# Values of shear modulus and mean nearest-neighbour distance for crystals of three elements

Values of shear modulus and mean nearest-neighbour distance are given for 16 crystals of three elements. They were obtained from PET-OMat-S calculations run in UPET.

```
crystal	shear modulus (GPa)	mean nearest-neighbour distance (Å)
Al2AuPd (Heusler)	19.7	2.715
VMoSi4 (Cmmm)	137.7	2.583
NiCu6Pt (P4/mmm)	57.4	2.540
NbMnAs2 (P-3m1)	71.2	2.533
CoNiPd2 (P3m1)	60.1	2.529
SiGePb (Imma)	16.3	2.515
Ta3NbCo8 (R3m)	115.1	2.505
Ga5InAs6 (P3m1)	34.0	2.502
TiMoSi2 (Pmn2_1)	92.8	2.489
Al3NiPt (P3m1)	76.2	2.484
AlCo2Ni (C2/m)	64.2	2.465
Al3As2P (Cc)	41.5	2.419
Ta4PC3 (Pm-3m)	114.7	2.325
In5As2N3 (I-4m2)	27.6	2.321
Mg4VN4 (P-43m)	75.6	2.061
LiNi3C (Pm-3m)	64.1	2.025
```

Sorting by shear modulus does not bring the values of mean nearest-neighbour distance into any recognizable order. The mean nearest-neighbour distance ranges from 2.025 Å for LiNi3C to 2.715 Å for Al2AuPd.